We calculate the minimum direct gaps of 10 crystals that contain zinc with r2SCAN0, using VASP, and collect the values in the table below. Before these calculations, the crystal structures are relaxed with r2SCAN. The mean atomic mass in the table is not a result of the calculations but follows from the formula.

| crystal | mean atomic mass (u) | minimum direct gap (eV) |
|---|---|---|
| V2ZnO6 (C2/m) | 29.25 | 4.654 |
| InGaZnO4 (R3m) | 44.85 | 4.017 |
| ZnS (zinc blende) | 48.72 | 4.457 |
| ZnIn2SnO6 (R3) | 50.97 | 4.122 |
| Zn5PbSe3S3 (Cm) | 72.27 | 3.611 |
| ZnCu2SnSe3S (P1) | 72.52 | 1.790 |
| Cu2ZnSnSe4 (I-4) | 78.38 | 1.606 |
| Zn4Te2SeS (P-42m) | 78.47 | 2.866 |
| ZnTe (wurtzite) | 96.49 | 3.262 |
| ZnHg3Se2S2 (P3m1) | 111.15 | 1.254 |

The minimum direct gap ranges from 1.254 eV for ZnHg3Se2S2 to 4.654 eV for V2ZnO6. The minimum direct gap and the mean atomic mass largely run against each other: a larger minimum direct gap usually comes with a lower mean atomic mass. Compared with ZnCu2SnSe3S, ZnTe has a larger minimum direct gap, 3.262 eV against 1.790 eV, but a mean atomic mass that is higher, 96.49 u against 72.52 u.